### Crystals of space group P-43m that contain carbon: calculated elastic constant C12 and estimated Vickers hardness

In a series of MACE 0.3.16 calculations with MACE-MPA-0, the elastic constant C12 and estimated Vickers hardness were determined for 7 crystals of space group P-43m that contain carbon, and the table summarizes the outcome. No calculation was needed for the mean atomic mass, which is obtained directly from the chemical formula.

<table>
<tr><th>crystal</th><th>mean atomic mass (u)</th><th>C12 (GPa)</th><th>estimated Vickers hardness (GPa)</th></tr>
<tr><td>Ge7C</td><td>65.1</td><td>65.2</td><td>4.4</td></tr>
<tr><td>Sn5C3</td><td>78.7</td><td>89.9</td><td>4.7</td></tr>
<tr><td>GeSn4C3</td><td>72.9</td><td>85.4</td><td>5.8</td></tr>
<tr><td>Si7C</td><td>26.1</td><td>65.6</td><td>5.9</td></tr>
<tr><td>Ge5C3</td><td>49.9</td><td>149.7</td><td>9.1</td></tr>
<tr><td>Si3SnC4</td><td>31.4</td><td>123.4</td><td>17.5</td></tr>
<tr><td>SnC7</td><td>25.3</td><td>163.8</td><td>18.5</td></tr>
</table>

As a rule, though not without exceptions, the crystals with a higher estimated Vickers hardness are also those with a higher elastic constant C12. An exception to the trend appears when Si7C is compared with Sn5C3. The estimated Vickers hardness of Si7C, 5.9 GPa, is higher than that of Sn5C3, 4.7 GPa, and still its elastic constant C12 is lower, 65.6 GPa against 89.9 GPa. At the upper end of the elastic constant C12 values stands SnC7 with 163.8 GPa, and at the lower end stands Ge7C with 65.2 GPa.